For 6 crystals of space group R3, we calculated the band gaps with PBE, running GPAW. Here is what came out. For the geometry, we relied on structures relaxed earlier with PBEsol. The mean atomic mass in the table follows from the formula alone, so no calculation was needed for it.

```
crystal       band gap (eV)  mean atomic mass (u)
Ga2InN3               0.917                  49.4
ZrMn2PbO6             0.687                  50.4
Ga2InP3               1.031                  57.9
Cu6Hg3As4S12          0.411                  66.7
Ga2InAs3              0.000                  79.8
Ru4Si3Pb              0.000                  87.0
```

- Here is the band gap along one group: Ga2InN3 0.917 eV, Ga2InP3 1.031 eV, Ga2InAs3 0.000 eV. It neither rises nor falls all the way.
- As a rough rule here, the higher the mean atomic mass, the smaller the band gap.
- Compare Ga2InP3 with Ga2InN3. The mean atomic mass is higher for Ga2InP3 (57.9 u against 49.4 u), but the band gap of Ga2InP3 is larger (1.031 eV against 0.917 eV).

With PBE, calculated band gaps tend to come out smaller than measured ones.